Values of effective electron mass, minimum direct gap and effective hole mass in crystals that contain germanium

Here are 6 crystals that contain germanium with their effective electron mass, minimum direct gap and effective hole mass. The values were calculated with r2SCAN, using VASP. For the crystal structures, a relaxation with another method, PBEsol, was done first.

| crystal | electron mass (mₑ) | minimum direct gap (eV) | hole mass (mₑ) |
|---|---|---|---|
| Si3Ge3SnC (Pmm2) | 0.246 | 0.30 | 0.14 |
| Mg4GeBr4 (P-43m) | 0.150 | 1.14 | 0.41 |
| Sr4GeBr4 (P-43m) | 0.168 | 0.43 | 0.50 |
| MgGeN2 (R-3m) | 0.404 | 3.45 | 0.69 |
| Mg2GeO4 (spinel) | 0.345 | 4.05 | 0.98 |
| TiGeO4 (Cmmm) | 0.620 | 1.73 | 1.66 |

The minimum direct gap ranges from 0.30 eV for Si3Ge3SnC up to 4.05 eV for Mg2GeO4. There is a tendency for a larger effective hole mass to go with a larger minimum direct gap. It is a tendency, not a strict rule. Compare Sr4GeBr4 with Mg4GeBr4: the effective hole mass is 0.50 mₑ for Sr4GeBr4 and 0.41 mₑ for Mg4GeBr4, so Sr4GeBr4 has the larger effective hole mass. Even so, its minimum direct gap of 0.43 eV is smaller than the 1.14 eV of Mg4GeBr4. Among the 3 crystals that contain magnesium, the minimum direct gap averages 2.88 eV, while the other crystals average 0.82 eV.